Point defects in crystals that contain caesium: outward shift of the neighbours and maximum shift of a host atom

The following table holds calculated values. It gives the outward shift of the neighbours and maximum shift of a host atom for 8 point defects in crystals that contain caesium. The calculations used PBEsol in GPAW.

| crystal | crystal structure | defect | mean outward shift of neighbours (Å) | max. shift of a host atom (Å) |
|---|---|---|---|---|
| Cs2HfCl6 | Fm-3m | Hf vacancy, cell of 35 atoms | -0.2 | 1.2 |
| CsRb3H4 | Pm-3m | Cs-on-Rb antisite, cell of 32 atoms | 0.1 | 0.1 |
| CsTlICl | P4mm | I vacancy, cell of 31 atoms | -0.1 | 0.1 |
| Cs2PtI6 | Fm-3m | Cs vacancy, cell of 35 atoms | 0.0 | 0.0 |
| Cs2InAgBr6 | Fm-3m | Ag-on-In antisite, cell of 40 atoms | 0.1 | 0.1 |
| Cs2SnI3Cl3 | R3m | Cs vacancy (site 1 of 2), cell of 35 atoms | 0.1 | 0.3 |
| CsCl | rock salt | Cs vacancy, cell of 31 atoms | 0.2 | 0.2 |
| CsRbTeSe4 | Cm | Te-on-Se antisite (site 2 of 2), cell of 28 atoms | 0.1 | 0.1 |

Knowing the maximum shift of a host atom of a crystal here says little about its outward shift of the neighbours. Consider the 4 crystals that contain chlorine. Their maximum shift of a host atom has a mean of 0.5 Å. The other crystals have a mean maximum shift of a host atom of 0.1 Å. The maximum shift of a host atom ranges from 0.0 Å for the Cs vacancy in Cs2PtI6 to 1.2 Å for the Hf vacancy in Cs2HfCl6.